**Values of minimum direct gap and electron affinity calculated for sheets that contain indium**

We calculated the minimum direct gap and electron affinity of 12 sheets that contain indium with HSE06@PBE in GPAW 26.7.0 and list the results below. Before these calculations, the geometries were relaxed with PBE+D3(BJ).

| crystal | form | minimum direct gap (eV) | electron affinity (eV) |
|---|---|---|---|
| InBr3 | 2 layers | 3.85 | 4.252 |
| LiInI2Br2 | 2 layers | 2.52 | 4.908 |
| Ga3In3Te2Se4 | single layer | 2.18 | 3.764 |
| In6TeSe4S | single layer | 1.94 | 3.889 |
| Ga2In2TeS3 | single layer | 1.89 | 3.955 |
| InSe | turned 180°, Se over Se | 1.88 | 4.297 |
| InAgI4 | single layer | 1.87 | 4.662 |
| In2NCl | 2 layers | 1.81 | 4.489 |
| InTe | turned 180°, Te over In | 1.68 | 3.846 |
| In2Te5 | 2 layers | 1.55 | 3.869 |
| NbInP2Br2 | single layer | 1.45 | 5.152 |
| In2Sb2Te3Se3 | single layer | 1.32 | 4.737 |

- Among these crystals, the electron affinity is largest for NbInP2Br2 (5.152 eV) and smallest for Ga3In3Te2Se4 (3.764 eV).
- Across the table, the electron affinity varies without evident dependence on the minimum direct gap.
- Splitting the table into the 6 crystals that contain tellurium and the rest gives a mean electron affinity of 4.010 eV for the first group and 4.627 eV for the second.